### Films that contain oxygen and their computed surface energy and mean nearest-neighbour distance

Calculations with PET-MAD-S 1.6 in UPET 0.3.1 supply the surface energy and mean nearest-neighbour distance of 14 films that contain oxygen, and the table collects the results.

```
crystal           crystal structure    film  surface energy (J/m²)  mean nearest-neighbour distance (Å)
CoPtSeO(11-20)                  R3m   4.6 Å                   0.94                                 2.00
Na2SO4(010)                    Fddd   7.3 Å                   0.52                                 1.71
Sr2CuO3(001)                   Immm  19.0 Å                   0.64                                 2.13
SrZrO3(001)                    Pnma   5.8 Å                   1.25                                 2.09
TaGaO4(110)                I4_1/amd   9.1 Å                   1.21                                 1.86
Ba2PdO3(100)                   Immm   3.9 Å                   0.82                                 2.20
LaGaO3(100)                    Pnma  11.0 Å                   1.35                                 2.04
ThSO(100)                    P4/nmm   5.9 Å                   1.25                                 2.47
LaAlO3(11-20)                  R-3c   5.4 Å                   1.45                                 1.94
IrWO4(100)                     Cmmm  13.2 Å                   2.04                                 1.94
AlInCu2O4(11-20)              P-3m1   7.8 Å                   0.95                                 1.87
ZnSnO3(100)                    C2/m   6.3 Å                   0.72                                 1.95
TiWO4(010)                     Cmmm  13.9 Å                   0.93                                 1.94
MgTa2O6(001)               P4_2/mnm  13.8 Å                   2.30                                 1.92
```

Of all the crystals in the table, MgTa2O6(001) has the highest surface energy, at 2.30 J/m², whereas Na2SO4(010) has the lowest surface energy, at 0.52 J/m². No clear trend emerges when the mean nearest-neighbour distance is set against the surface energy for the crystals listed here.